Computed net spin moment per atom and formation energy for crystals of space group P4/mbm

For 9 crystals of space group P4/mbm I have computed the net spin moment per atom and formation energy with PBE, using VASP. The results are collected in the table below. I have included the mean atomic mass for reference. It is taken from the formula, not computed.

```
crystal       net moment per atom (μB)  formation energy (eV/atom)  mean atomic mass (u)
Sc2Ga10Co2Os                       0.0                       -0.40                  73.0
Ni5Mo3B2                           0.0                       -0.06                  60.3
CrMo2C2                            0.0                        0.20                  53.6
ScMn2Pt5B2                         0.0                       -0.34                 115.2
Mg2VIr5C2                          0.0                        0.02                 108.5
Sc2VIr5B2                          0.1                       -0.77                 112.4
Hf3Fe5B2                           0.1                       -0.46                  83.6
Hf2FeIr5B2                         0.4                       -0.69                 139.6
CaCd2Co9                           1.1                        0.10                  66.3
```

No crystal in the table exceeds CrMo2C2 in formation energy (0.20 eV/atom), and none falls below Sc2VIr5B2 (-0.77 eV/atom). A higher mean atomic mass goes, in most cases, with a lower formation energy. A counterexample: ScMn2Pt5B2 (mean atomic mass 115.2 u, formation energy -0.34 eV/atom) and Hf3Fe5B2 (mean atomic mass 83.6 u, formation energy -0.46 eV/atom). The mean atomic mass of ScMn2Pt5B2 is higher, yet its formation energy is higher. If I take only the 5 crystals that contain boron, the mean formation energy comes to -0.46 eV/atom. The remaining crystals give a mean of -0.02 eV/atom.